## Zinc vacancies: density of states near the Fermi level and outward shift of the neighbours

The table lists density of states near the Fermi level and outward shift of the neighbours for 7 zinc vacancies, calculated with PBEsol in GPAW.

| crystal | crystal structure | defect | DOS within 0.4 eV of the Fermi level (states/eV per atom) | mean outward shift of neighbours (Å) |
|---|---|---|---|---|
| SrZn13 | Fm-3c | Zn vacancy (12-fold site), cell of 27 atoms | 0.19 | -0.075 |
| NaZn13 | Fm-3c | Zn vacancy (12-fold site), cell of 27 atoms | 0.24 | -0.085 |
| MgZn2 | cubic Laves | Zn vacancy, cell of 23 atoms | 0.28 | -0.074 |
| LiZn | CsCl type | Zn vacancy, cell of 31 atoms | 0.30 | -0.135 |
| ZnAl2 | P-3m1 | Zn vacancy, cell of 23 atoms | 0.39 | -0.041 |
| ZnCu2PbS4 | I-4 | Zn vacancy, cell of 31 atoms | 0.39 | -0.061 |
| ScZn | CsCl type | Zn vacancy, cell of 31 atoms | 0.93 | -0.059 |

A larger outward shift of the neighbours tends to go with a higher density of states near the Fermi level, with some exceptions. Compared with the Zn vacancy in LiZn, the Zn vacancy in SrZn13 has the larger outward shift of the neighbours (-0.075 Å against -0.135 Å), yet its density of states near the Fermi level of 0.19 states/eV per atom is lower than the 0.30 states/eV per atom of the Zn vacancy in LiZn.